The following Poisson's ratio, band gap and density of 14 crystals that contain oxygen come from calculations I ran in VASP 6.6.1 with r2SCAN.

```
crystal	structure	Poisson's ratio	band gap (eV)	density (g/cm³)
Bi2O3	P-3m1	0.39	1.5	10.1
Cu2O	Pn-3m	0.47	0.8	6.2
Th2SiGeO8	I-4m2	0.35	5.1	6.9
KLaSn2O6	P4/mmm	0.26	2.3	6.3
Rb2O	antifluorite	0.33	1.8	4.0
SrMg3O4	Pm-3m	0.21	2.8	3.9
Ba3SnO	Pm-3m	0.22	0.0	5.6
AgO	P4_2/mmc	0.47	0.0	7.1
LaNbO3	cubic perovskite	0.42	0.0	7.0
CaTa2O6	Fm-3m	0.28	2.6	6.8
SiO2	P3_221	0.09	6.6	2.6
SrPbO3	Imma	0.33	0.6	7.6
AlGaO3	cubic perovskite	0.33	0.0	5.0
SiO2	P4_12_12	-0.24	6.3	2.3
```

Mean Poisson's ratio: 0.07 for the 3 crystals that contain silicon, 0.34 for the rest. Crystals with a higher Poisson's ratio mostly have a higher density as well. Cu2O goes against this. Its Poisson's ratio is higher than that of SrPbO3 (0.47 against 0.33), yet its density is lower (6.2 g/cm³ against 7.6 g/cm³).